Below are 7 films that contain aluminium. For each, the work function and density of states near the Fermi level are given. The values come from r2SCAN+rVV10 calculations in the unnamed code. The atomic positions and cells were relaxed with r2SCAN before this step.

| crystal | crystal structure | film | work function (eV) | DOS within 0.2 eV of the Fermi level (states/eV per atom) |
|---|---|---|---|---|
| Al5Co4Ru(110) | P4/mmm | 8.1 Å | 4.932 | 0.699 |
| AlCuAg(100) | Imm2 | 9.1 Å | 4.343 | 0.373 |
| NbAl5Ni2(100) | I4/mmm | 5.9 Å | 4.532 | 0.400 |
| Al5Ni2PtRu2(110) | P4/mmm | 8.5 Å | 4.878 | 0.436 |
| Al6Ni2CuPt(11-20) | P3m1 | 8.2 Å | 4.864 | 0.365 |
| Al5CoRu4(110) | P4/mmm | 6.3 Å | 4.858 | 0.724 |
| TiAlAg2(110) | P4/mmm | 4.2 Å | 4.340 | 0.712 |

The work function ranges from 4.340 eV for TiAlAg2(110) to 4.932 eV for Al5Co4Ru(110). The work function does not predict the density of states near the Fermi level here. No clear tendency is visible. The mean work function is 4.889 eV for the 3 crystals that contain ruthenium, and 4.520 eV for the rest. The work function is almost equal for Al6Ni2CuPt(11-20) (4.864 eV) and Al5CoRu4(110) (4.858 eV). The density of states near the Fermi level is not: 0.365 states/eV per atom against 0.724 states/eV per atom.